The table below collects the calculated lattice parameter a and density of 6 crystals of the CsCl type that contain aluminium, obtained with PET-MAD-S 1.6 in UPET. Mean atomic masses are taken from the formula rather than from the calculations.

\begin{tabular}{lrrr}
\hline
crystal & mean atomic mass (u) & a (Å) & density (g/cm³) \\
\hline
AlNi & 42.84 & 2.8629 & 6.06 \\
AlCu & 45.26 & 2.9577 & 5.81 \\
ZnAl & 46.18 & 3.1408 & 4.95 \\
AlPd & 66.70 & 3.0514 & 7.80 \\
TaAl & 103.97 & 3.1969 & 10.57 \\
AlPt & 111.03 & 3.0737 & 12.70 \\
\hline
\end{tabular}

With 3.1969 Å, TaAl has the largest lattice parameter a in the table, and AlNi has the smallest, at 2.8629 Å. A larger lattice parameter a is, for the most part, accompanied by a higher mean atomic mass. Against this tendency, ZnAl has a larger lattice parameter a than AlPd (3.1408 Å against 3.0514 Å) but a lower mean atomic mass (46.18 u against 66.70 u).